Table of surface energy, density of states near the Fermi level and mean nearest-neighbour distance for films that contain nickel

Calculations with PBEsol in Quantum ESPRESSO 7.5 gave the surface energy, density of states near the Fermi level and mean nearest-neighbour distance of 9 films that contain nickel shown in the table.

| crystal | crystal structure | film | surface energy (J/m²) | DOS within 0.2 eV of the Fermi level (states/eV per atom) | mean nearest-neighbour distance (Å) |
|---|---|---|---|---|---|
| NiPdSi2(001) | P2_1/m | 17.5 Å | 1.93 | 0.368 | 2.312 |
| CoNiSi2(110) | P4/mmm | 7.8 Å | 1.01 | 0.578 | 2.330 |
| LaNi2As2(100) | P4/nmm | 6.3 Å | 1.17 | 0.632 | 2.472 |
| Ni2Ge(10-10) | P6_3/mmc | 13.8 Å | 1.88 | 0.669 | 2.348 |
| Ti2NiPtSi2(010) | P2_1/m | 3.7 Å | 2.43 | 0.779 | 2.390 |
| TiNi4W(100) | C2/m | 15.4 Å | 2.91 | 0.827 | 2.508 |
| NiCu(100) | C2/m | 12.1 Å | 1.99 | 1.135 | 2.433 |
| Ni4Mo(001) | I4/m | 3.5 Å | 2.91 | 1.336 | 2.373 |
| NiPtRu2(110) | Pmmm | 4.3 Å | 2.22 | 1.559 | 2.507 |

A higher surface energy mostly goes with a higher density of states near the Fermi level. TiNi4W(100) departs from the tendency relative to NiPtRu2(110): surface energy 2.91 J/m² against 2.22 J/m², density of states near the Fermi level 0.827 states/eV per atom against 1.559 states/eV per atom. Its density of states near the Fermi level is thus lower although its surface energy is higher. Another case: NiPdSi2(001) has a higher surface energy than LaNi2As2(100) (1.93 J/m² vs. 1.17 J/m²), while the density of states near the Fermi level of NiPdSi2(001) (0.368 states/eV per atom) is lower than that of LaNi2As2(100) (0.632 states/eV per atom).